### Density of states near the Fermi level and work function for a set of films with (001) faces that contain silicon

Calculations with LDA in GPAW were performed for 11 films with (001) faces that contain silicon, and the resulting density of states near the Fermi level and work function are collected in the table below.

\begin{tabular}{lrrrr}
\hline
crystal & crystal structure & film & DOS within 0.2 eV of the Fermi level (states/eV per atom) & work function (eV) \\
\hline
VSi2(001) & – & 10 Å, V at the surface & 0.8 & 4.4 \\
TiSi(001) & Pnma & 12.3 Å & 0.8 & 4.3 \\
TiSi2(001) & Fddd & 4.2 Å & 0.8 & 4.2 \\
Ta2V3Si10(001) & – & 10 Å, Ta at the surface & 0.6 & 4.1 \\
HfSi(001) & Pnma & 10.3 Å & 0.6 & 4.3 \\
TiVSi4(001) & P2/c & 8.7 Å & 0.6 & 4.9 \\
NiSi(001) & Pnma & 5.5 Å & 0.6 & 4.5 \\
Ni2SiGe(001) & P2\_1 & 4.6 Å & 0.4 & 4.8 \\
CoNiSi4(001) & C2/m & 12.8 Å & 0.4 & 5.2 \\
SiC(001) & rock salt & 8.1 Å & 0.3 & 4.9 \\
MoSi2(001) & I4/mmm & 15.6 Å & 0.3 & 4.6 \\
\hline
\end{tabular}

CoNiSi4(001) is found to have the largest work function in the table (5.2 eV), while Ta2V3Si10(001) has the smallest (4.1 eV). A higher density of states near the Fermi level tends to go with a smaller work function in this table. An exception is found in VSi2(001) and Ta2V3Si10(001): VSi2(001) has the higher density of states near the Fermi level of the two (0.8 states/eV per atom against 0.6 states/eV per atom), yet its work function is larger than that of Ta2V3Si10(001) (4.4 eV against 4.1 eV). The mean work function is 4.8 eV among the 3 crystals that contain nickel and 4.5 eV among those that do not.